## Results for crystals of space group R3 that contain silicon: Grüneisen parameter, Young's modulus and linear thermal expansion coefficient at 300 K

The table below lists the Grüneisen parameter, Young's modulus and linear thermal expansion coefficient at 300 K of 9 crystals of space group R3 that contain silicon, calculated with PET-OMAD-S in UPET 0.3.1.

| crystal | Grüneisen parameter at 300 K | Young's modulus (GPa) | linear thermal expansion at 300 K (×10⁻⁶/K) |
|---|---|---|---|
| Ru4Si3Ge | 1.09 | 224.3 | 5.4 |
| Ba3Al3Si2GeH3 | 1.25 | 87.5 | 13.9 |
| Mg2TiSiO6 | 1.27 | 249.6 | 7.3 |
| Ba3Al3SiGe2H3 | 1.30 | 86.3 | 14.6 |
| BaSr2Al3Si3H3 | 1.31 | 92.0 | 14.9 |
| Sr3Ga3SiGe2H3 | 1.52 | 84.4 | 19.0 |
| Co4Si3Ge | 1.86 | 278.8 | 9.6 |
| Co3PdSi4 | 2.06 | 236.9 | 10.2 |
| Co3PtSi4 | 2.11 | 220.6 | 10.0 |

Of all entries, Co4Si3Ge shows the highest Young's modulus and Sr3Ga3SiGe2H3 the lowest, with values of 278.8 GPa and 84.4 GPa. The table shows a tendency for the linear thermal expansion coefficient at 300 K to be smaller in crystals whose Young's modulus is higher. One counterexample is Co4Si3Ge, whose Young's modulus of 278.8 GPa is higher than that of Ru4Si3Ge (224.3 GPa). Its linear thermal expansion coefficient at 300 K of 9.6 ×10⁻⁶/K is nevertheless larger than the 5.4 ×10⁻⁶/K found for Ru4Si3Ge. Of the crystals in the table, 4 contain hydrogen. Their mean Young's modulus is 87.5 GPa, against 242.0 GPa for the others. Calculations such as these cannot establish that every crystal here can be made, and some of the crystals exist only on paper.